This entry collects surface energy and density of states near the Fermi level of 7 films that contain oxygen, each obtained with r2SCAN in VASP 6.6.1.

```
crystal,crystal structure,film,surface energy (J/m²),DOS within 0.2 eV of the Fermi level (states/eV per atom)
VO2(110),rutile,12.8 Å,0.38,0.291
Ba2MoO4(001),I4/mmm,20.2 Å,0.50,0.414
Sr2CuO4(001),I4/mmm,18.3 Å,0.63,0.408
Sr2AlO4(001),I4/mmm,6.2 Å,0.66,1.076
ScWO4(010),Cmmm,10.4 Å,0.82,0.479
Sc6In2O(111),Fm-3m,20.5 Å,1.29,1.173
NbWO4(100),Cmmm,14.0 Å,1.52,0.495
```

The surface energy ranges from 0.38 J/m² for VO2(110) to 1.52 J/m² for NbWO4(100). Where the surface energy is higher, the density of states near the Fermi level is mostly higher too. The tendency does not hold for Sr2CuO4(001) and Ba2MoO4(001). With a higher surface energy (0.63 J/m² against 0.50 J/m²), Sr2CuO4(001) still has a lower density of states near the Fermi level (0.408 states/eV per atom against 0.414 states/eV per atom).